Using rVV10 as implemented in Quantum ESPRESSO, we computed the minimum optical phonon frequency, band gap and mean nearest-neighbour distance of 14 crystals that contain sulfur. The table below summarizes these values.

\begin{tabular}{lrrr}
\hline
crystal & min. optical phonon at Γ (cm⁻¹) & band gap (eV) & mean nearest-neighbour distance (Å) \\
\hline
In4TeSeS2 (P3m1) & 20.57 & 0.0 & 2.688 \\
WMoTe3S (P3m1) & 23.22 & 0.3 & 2.671 \\
AlS (P6\_3/mmc) & 28.67 & 1.5 & 2.341 \\
NaNbS2 (P6\_3/mmc) & 56.34 & 0.6 & 2.602 \\
ZrS3 (P2\_1/m) & 78.76 & 1.2 & 2.371 \\
WS2 (R3m) & 280.53 & 1.0 & 2.440 \\
Pb2SeS (P4/nmm) & 18.38 & 0.4 & 3.018 \\
Ge2SeS (Pmn2\_1) & 32.08 & 1.0 & 2.542 \\
MoS2 (P6\_3/mmc) & 30.40 & 0.8 & 2.435 \\
TiS2 (P6\_3/mmc) & 25.84 & 0.0 & 2.464 \\
CS2 (rutile) & 60.05 & 2.5 & 1.565 \\
WMoS4 (P-6m2) & 27.00 & 0.8 & 2.438 \\
Al4TeSeS2 (P3m1) & 22.14 & 0.7 & 2.472 \\
WS2 (P6\_3/mmc) & 24.42 & 0.9 & 2.440 \\
\hline
\end{tabular}

In general, the minimum optical phonon frequency is higher where the band gap is larger, although the trend is not strict. An exception is WS2 (P6_3/mmc): its band gap is larger than that of NaNbS2 (0.9 eV against 0.6 eV), yet its minimum optical phonon frequency is lower (24.42 cm⁻¹ against 56.34 cm⁻¹). Of all the entries, WS2 (R3m) reaches the highest minimum optical phonon frequency, 280.53 cm⁻¹, whereas Pb2SeS shows the lowest, 18.38 cm⁻¹.